Electron affinity, ionisation energy, mean nearest-neighbour distance and minimum direct gap across films that contain selenium

The following table gathers the electron affinity, ionisation energy, mean nearest-neighbour distance and minimum direct gap of 18 films that contain selenium. All values come from calculations with r2SCAN, carried out in VASP.

| crystal | crystal structure | film | electron affinity (eV) | ionisation energy (eV) | mean nearest-neighbour distance (Å) | minimum direct gap (eV) |
|---|---|---|---|---|---|---|
| Na2SeO4(010) | Fddd | 7.8 Å | 3.1 | 7.287 | 1.83 | 4.17 |
| Zn2TeSe(11-20) | P3m1 | 4.2 Å | 2.8 | 6.041 | 2.42 | 3.20 |
| MgZn2Se3(11-20) | P3m1 | 8.1 Å | 3.4 | 6.136 | 2.42 | 2.70 |
| Cd2TeSe(11-20) | P3m1 | 4.5 Å | 3.4 | 5.969 | 2.63 | 2.58 |
| MgCdSeS(11-20) | P3m1 | 10.4 Å | 3.7 | 6.166 | 2.48 | 2.47 |
| Zn5Te4Se(010) | Cm | 6.4 Å | 3.6 | 5.539 | 2.53 | 2.26 |
| ZnCdSe2(11-20) | P3m1 | 8.3 Å | 3.9 | 6.111 | 2.46 | 2.21 |
| Cd5Te4Se(100) | I-4m2 | 4.5 Å | 3.5 | 5.628 | 2.71 | 2.12 |
| Cd3Se2S(100) | Imm2 | 6.5 Å | 4.0 | 5.952 | 2.54 | 1.96 |
| Cd5Se2S3(100) | I-4m2 | 6.3 Å | 4.0 | 5.915 | 2.53 | 1.93 |
| SnPb2Se3(11-20) | P-3m1 | 4.3 Å | 3.2 | 4.768 | 2.79 | 1.67 |
| Cs2Se(001) | Pnma | 5.3 Å | 0.6 | 2.259 | 3.46 | 1.67 |
| CdSe(10-10) | wurtzite | 15.2 Å | 4.5 | 5.963 | 2.62 | 1.44 |
| Sn3TeSeS(11-20) | P3m1 | 8.5 Å | 3.7 | 4.686 | 2.73 | 1.23 |
| Hg5TeSe4(100) | I-4m2 | 4.4 Å | 4.2 | 5.387 | 2.62 | 1.23 |
| GeSnTeSe(11-20) | R3m | 6.3 Å | 4.2 | 4.925 | 2.64 | 1.09 |
| Ge4SnTe4Se(11-20) | R3m | 8.4 Å | 4.1 | 4.950 | 2.73 | 1.02 |
| InCuSeS(010) | Cc | 11.9 Å | 4.4 | 5.130 | 2.35 | 0.78 |

The table suggests that the minimum direct gap generally runs against the electron affinity: crystals whose electron affinity is larger mostly have a minimum direct gap that is smaller. MgCdSeS(11-20) is one case that doesn't fit. Its electron affinity of 3.7 eV is larger than the 0.6 eV of Cs2Se(001). Its minimum direct gap of 2.47 eV is larger than the 1.67 eV of Cs2Se(001).